The table below gives the density and volume per atom of 7 elemental crystals, calculated with r2SCAN in the unnamed plane-wave code.

| crystal | density (g/cm³) | volume per atom (Å³) |
|---|---|---|
| Mg (fcc) | 1.78 | 22.71 |
| Sc (Pm-3m) | 2.90 | 25.73 |
| Hf (diamond) | 8.76 | 33.85 |
| Cl (Cmce) | 2.10 | 27.96 |
| In (P6/mmm) | 7.12 | 26.76 |
| Hf (Cmce) | 13.17 | 22.51 |
| Fe (I4_1/amd) | 7.08 | 13.09 |

I see no clear relation between the density and the volume per atom in this table. Density is the mean atomic mass divided by the volume per atom. With the mass in u and the volume in Å³, multiplying by 1.6605 gives the density in g/cm³.